Density of states near the Fermi level and net spin moment per atom of crystals of four elements

Below are 14 crystals of four elements with their density of states near the Fermi level and net spin moment per atom. Each value was calculated in SIESTA 5.4.2 with PW91. The crystal structures were relaxed with PBEsol before these calculations.

<table>
<tr><th>crystal</th><th>structure</th><th>DOS within 0.2 eV of the Fermi level (states/eV per atom)</th><th>net moment per atom (μB)</th></tr>
<tr><td>Sr2HfRuO6</td><td>I4/m</td><td>0.263</td><td>0.20</td></tr>
<tr><td>GaInCuO4</td><td>R3m</td><td>0.308</td><td>0.14</td></tr>
<tr><td>Y2V2S3O3</td><td>P-4m2</td><td>0.370</td><td>0.38</td></tr>
<tr><td>BaHfFe2O6</td><td>P4/mmm</td><td>0.472</td><td>0.50</td></tr>
<tr><td>LaMnPS</td><td>P4/nmm</td><td>0.476</td><td>0.43</td></tr>
<tr><td>Mn2Cu2BiAs</td><td>P4mm</td><td>0.535</td><td>1.35</td></tr>
<tr><td>Mn2Cu2SbAs</td><td>P4mm</td><td>0.579</td><td>1.25</td></tr>
<tr><td>Fe2CoNi4Pt</td><td>Pmmm</td><td>0.585</td><td>1.30</td></tr>
<tr><td>SrRu2SnO6</td><td>Imm2</td><td>0.595</td><td>0.23</td></tr>
<tr><td>Mn2ReSnC</td><td>P4/mmm</td><td>0.625</td><td>0.57</td></tr>
<tr><td>Y2Co2S3O3</td><td>P-4m2</td><td>0.637</td><td>0.13</td></tr>
<tr><td>FeCoNiPt</td><td>Pmmm</td><td>0.682</td><td>1.41</td></tr>
<tr><td>NaLiV2Se4</td><td>P2/m</td><td>0.924</td><td>0.50</td></tr>
<tr><td>Fe2Ni2AsP</td><td>R-3m</td><td>1.019</td><td>0.22</td></tr>
</table>

Fe2Ni2AsP has the highest density of states near the Fermi level in the table, 1.019 states/eV per atom. Sr2HfRuO6 has the lowest density of states near the Fermi level, 0.263 states/eV per atom. The net spin moment per atom does not follow the density of states near the Fermi level in any clear way in these data. Compare Fe2CoNi4Pt (density of states near the Fermi level 0.585 states/eV per atom, net spin moment per atom 1.30 μB) with SrRu2SnO6 (density of states near the Fermi level 0.595 states/eV per atom, net spin moment per atom 0.23 μB). The density of states near the Fermi level is close, the net spin moment per atom is clearly different.